Computed formation energy, density and mean nearest-neighbour distance of crystals that contain niobium

Below are the formation energy, density and mean nearest-neighbour distance of 10 crystals that contain niobium. These were computed, not measured. We used r2SCAN as run in the unnamed code. We did not calculate the mean atomic mass. We read it off the chemical formula.

| crystal | structure | formation energy (eV/atom) | mean atomic mass (u) | density (g/cm³) | mean nearest-neighbour distance (Å) |
|---|---|---|---|---|---|
| LiNbO2 | P6_3/mmc | -2.61 | 32.96 | 5.75 | 2.1181 |
| TiNbO4 | Pmn2_1 | -3.04 | 34.13 | 5.10 | 1.9740 |
| NbGaO4 | I-4m2 | -2.49 | 37.77 | 5.17 | 1.9658 |
| Ti2NbAl5Co4 | Pm | -0.26 | 46.61 | 5.72 | 2.5463 |
| Ba3Nb2O8 | R-3m | -3.16 | 55.83 | 5.32 | 2.0296 |
| TaNb2WO8 | Cmm2 | -2.58 | 56.55 | 8.07 | 1.9980 |
| TaNbW2O8 | Pm | -2.37 | 64.13 | 9.36 | 1.9809 |
| Nb2Fe3Mo | R-3m | 0.22 | 74.88 | 9.13 | 2.5280 |
| TaNb2P3 | P2/m | -0.65 | 76.61 | 7.79 | 2.4785 |
| Nb5W2 | I4/mmm | -0.02 | 118.89 | 11.42 | 2.8082 |

- We saw a tendency in the table. Where the density was higher, the mean atomic mass was mostly higher too.
- Compare LiNbO2 with NbGaO4. The density of LiNbO2 was 5.75 g/cm³, that of NbGaO4 was 5.17 g/cm³. The mean atomic mass came to 32.96 u and 37.77 u. So the mean atomic mass of LiNbO2 was lower, against the tendency.
- The atoms of NbGaO4 were heavier, yet NbGaO4 was the less dense crystal. Its atoms took up more room: 12.128 Å³ per atom against 9.522 Å³ for LiNbO2. Density is mean atomic mass over volume per atom. The extra room more than made up for the mass.
- The same happened with TaNbW2O8 and TaNb2P3. TaNbW2O8 had a higher density (9.36 g/cm³ for TaNbW2O8, 7.79 g/cm³ for TaNb2P3). But its mean atomic mass was lower, at 64.13 u compared with 76.61 u.
- Why was TaNb2P3 less dense than TaNbW2O8 despite its heavier atoms? Its atoms took up more room, 16.326 Å³ against 11.380 Å³. Density is mean atomic mass divided by volume per atom, so the volume settled it.